In the table below are the volume per atom and density of 13 crystals of space group Pa-3. These values were not taken from elsewhere but calculated by us with PBE in VASP. No calculation stands behind the mean atomic mass, which we obtained from the formula of each crystal.

```
crystal  mean atomic mass (u)  volume per atom (Å³)  density (g/cm³)
IrTe2                     149                23.317            10.62
AuSb2                     147                25.985             9.38
PdSb2                     117                23.548             8.23
OsSe2                     116                18.121            10.63
MnTe2                     103                24.887             6.90
SnSe2                      92                26.023             5.88
CdSe2                      90                25.594             5.85
WP2                        82                17.400             7.82
NbAs2                      81                21.566             6.23
CuSe2                      74                19.627             6.25
SnSe2O6                    41                16.375             4.20
GeO2                       35                 9.027             6.42
TiO2                       27                 9.798             4.51
```

The largest volume per atom in the table belongs to SnSe2 (26.023 Å³), and the smallest to GeO2 (9.027 Å³). The table suggests that a larger volume per atom goes, more often than not, with a higher mean atomic mass. This tendency does not hold everywhere. SnSe2 has a larger volume per atom than IrTe2 (26.023 Å³ against 23.317 Å³), yet its mean atomic mass of 92 u is lower than the 149 u of IrTe2. Although the volume per atom of AuSb2 (25.985 Å³) is very close to that of SnSe2 (26.023 Å³), the two differ clearly in mean atomic mass, with 147 u against 92 u. The mean volume per atom of the 3 crystals that contain oxygen is 11.733 Å³. The crystals that remain have a mean volume per atom of 22.607 Å³.